### Calculated minimum direct gaps of crystals of space group P-4m2

Below are calculated values of the minimum direct gaps for 18 crystals of space group P-4m2. The method is PBE0, and the program is VASP 6.6.1. The structures used here come from an earlier relaxation with PBE. The mean atomic mass in the table was not calculated. It is taken from the formula.

| crystal | minimum direct gap (eV) | mean atomic mass (u) |
|---|---|---|
| Mg2TeS | 3.23 | 52.07 |
| HgPbSe2 | 1.98 | 141.43 |
| In2AsP | 1.28 | 83.88 |
| ZrTiO4 | 4.61 | 33.85 |
| Hf3TiO8 | 4.48 | 59.28 |
| Si7Ge | 1.98 | 33.65 |
| MgHgSe2 | 2.06 | 95.71 |
| YGaN2 | 3.53 | 46.66 |
| Pb2TeS | 1.84 | 143.51 |
| Al2AsP | 2.88 | 39.96 |
| Cd2TeS | 1.94 | 96.12 |
| ZnSnAs2 | 0.97 | 83.48 |
| Ga2AsP | 2.37 | 61.34 |
| Ga2SbP | 1.38 | 73.05 |
| HfGeO4 | 3.15 | 52.52 |
| ZrHfSe4 | 1.79 | 97.60 |
| HgCdTe2 | 1.13 | 142.05 |
| HgCdSe2 | 1.20 | 117.74 |

In most cases, a higher mean atomic mass goes with a smaller minimum direct gap. HgPbSe2 and ZnSnAs2 go against this tendency. The mean atomic mass of HgPbSe2 is higher, 141.43 u against 83.48 u. Yet its minimum direct gap is larger, 1.98 eV against 0.97 eV.